**Calculated density, formation energy and minimum direct gap of crystals of space group I4/mmm that contain oxygen**

Calculated values of density, formation energy and minimum direct gap for 10 crystals of space group I4/mmm that contain oxygen follow. Method: LDA. Program: CP2K.

\begin{tabular}{lrrr}
\hline
crystal & density (g/cm³) & formation energy (eV/atom) & minimum direct gap (eV) \\
\hline
Bi2SeO2 & 9.68 & -0.98 & 1.4 \\
CsAgO & 5.64 & -0.89 & 1.4 \\
Bi2SO2 & 9.26 & -1.01 & 1.5 \\
Cd2SiO4 & 7.34 & -1.80 & 1.9 \\
Ca5S4O & 2.81 & -2.44 & 2.0 \\
Sc2SeO2 & 4.77 & -3.20 & 2.0 \\
Cs2HgO2 & 6.28 & -1.19 & 2.1 \\
CaO2 & 3.49 & -2.19 & 2.8 \\
Mg4ZnO5 & 4.33 & -2.60 & 3.7 \\
Mg2SiO4 & 3.71 & -2.72 & 4.3 \\
\hline
\end{tabular}

In most cases, the minimum direct gap is smaller where the formation energy is higher. One case against the trend: for CaO2 the formation energy is -2.19 eV/atom and the minimum direct gap is 2.8 eV, for Sc2SeO2 the formation energy is -3.20 eV/atom and the minimum direct gap is 2.0 eV. The higher formation energy here comes with the larger minimum direct gap.